Substitution energy, change in volume per atom and distance to the site's neighbours of nitrogen-doped crystals

The substitution energy, change in volume per atom and distance to the site's neighbours given below were computed for 10 nitrogen-doped crystals at the r2SCAN+D3(BJ)-ATM level, with the unnamed plane-wave code used for all runs.

```
crystal    crystal structure                                                              defect  substitution energy (eV)  change in volume (%)  mean distance to neighbours (Å)
Ti2GaC              P6_3/mmc                                           N-doped, cell of 32 atoms                    -2.127                -0.679                            2.086
V2AlC               P6_3/mmc                                           N-doped, cell of 32 atoms                    -1.295                -0.338                            1.994
AcH2                fluorite                                           N-doped, cell of 48 atoms                    -1.107                 0.877                            2.459
ScB2                  P6/mmm                                           N-doped, cell of 24 atoms                     0.635                -1.917                            1.824
CuAsS                   Pnma                                           N-doped, cell of 24 atoms                     1.991                -3.674                            1.922
PdS                   P4_2/m                                           N-doped, cell of 32 atoms                     3.599                -2.313                            2.075
Na3InP2O8               C2/m                                           N-doped, cell of 42 atoms                     5.008                 0.740                            1.639
SrTiO3      cubic perovskite                                           N-doped, cell of 40 atoms                     5.594                 0.570                            1.966
ThO2                  I4/mmm    N-doped, −2% biaxial strain in the (001) plane, cell of 24 atoms                     6.028                 0.462                            2.408
MgO                   I4/mmm  N-doped, +0.8% biaxial strain in the (001) plane, cell of 54 atoms                     6.261                 0.294                            2.143
```

No consistent tendency linking substitution energy to change in volume per atom can be made out from these data. The highest substitution energy in the table is found for N-doped MgO (6.261 eV), and the lowest substitution energy for N-doped Ti2GaC (-2.127 eV). Neutral defects are assumed throughout, and atoms added or removed are exchanged with the pure elements.